# Density and volume per atom for a set of crystals of space group P6_3mc that contain carbon

We report here the density and volume per atom of 11 crystals of space group P6_3mc that contain carbon, each calculated with PET-OMat-S in UPET.

| crystal | density (g/cm³) | volume per atom (Å³) |
|---|---|---|
| HfSi2C3 | 6.064 | 12.35 |
| CuCSN | 2.882 | 17.52 |
| VAlC2 | 3.581 | 11.82 |
| TaSiC2 | 7.803 | 12.40 |
| TaAlC2 | 7.260 | 13.26 |
| OsBC | 13.400 | 8.80 |
| Si4GeC3 | 3.578 | 12.82 |
| MoC | 7.443 | 12.04 |
| TaC | 11.335 | 14.13 |
| ZrTaAlC | 8.146 | 15.86 |
| NbInC2 | 6.122 | 15.72 |

No clear relation between density and volume per atom is apparent in this table. Dividing the mean atomic mass by the volume per atom gives the density. When these are expressed in u and Å³, a factor of 1.6605 converts the result to g/cm³. CuCSN shows the largest volume per atom in the set, 17.52 Å³, and OsBC the smallest, 8.80 Å³.